Table of ionisation energy and band gap for films that contain silver

Calculations with PBE+D3(BJ) in CP2K were carried out for 6 films that contain silver, and the resulting ionisation energy and band gap are collected in the table. Structural relaxation was done separately with PBEsol, and the relaxed structures were used as input.

```
crystal           crystal structure    film  ionisation energy (eV)  band gap (eV)
LiAgF4(001)                  P2_1/c   4.0 Å                    8.45            1.7
Ag2O(111)                     Pn-3m  13.6 Å                    4.94            0.3
AgBi2S3Br(010)               P2_1/m   6.0 Å                    5.68            1.0
AlInAg2Se4(100)                 I-4   9.0 Å                    5.70            0.6
LaZnAgAs2(11-20)               P3m1   6.4 Å                    3.81            0.4
CuAgBr2(11-20)                  R3m   6.1 Å                    5.46            1.4
```

Of all entries, LiAgF4(001) has the largest band gap, at 1.7 eV, while Ag2O(111) has the smallest band gap, at 0.3 eV. Where a crystal has a larger band gap than another, its ionisation energy is in most cases higher as well. An exception is found for CuAgBr2(11-20) and AlInAg2Se4(100): CuAgBr2(11-20) has the larger band gap of the two (1.4 eV against 0.6 eV), yet its ionisation energy is lower (5.46 eV against 5.70 eV).